**Table of maximum atomic spin moments for crystals that contain nickel**

The following table gathers 6 crystals that contain nickel, together with their maximum atomic spin moments as calculated at the MS-B86bl level in VASP. All calculations start from structures that were relaxed with r2SCAN in a previous step. The column with the mean atomic mass is derived from the formula and does not come from the calculations.

| crystal | max. spin moment of an atom (μB) | mean atomic mass (u) |
|---|---|---|
| MnCo5Ni2 (I4/mmm) | 3.34 | 58.4 |
| NiBiO3 (R3m) | 1.01 | 63.1 |
| Al2Ni2CuAg5 (Pm) | 0.50 | 77.4 |
| AlNiCu2Ag (Pm) | 0.48 | 64.1 |
| Al2Ni2Cu3Ag3 (Pm) | 0.43 | 68.6 |
| AlNiCu3 (Cm) | 0.38 | 55.3 |

The mean atomic mass and the maximum atomic spin moment do not appear to be related in any clear way for these crystals. If we split the table into the 3 crystals that contain silver and the remaining ones, the mean maximum atomic spin moment is 0.47 μB for the first group and 1.58 μB for the second.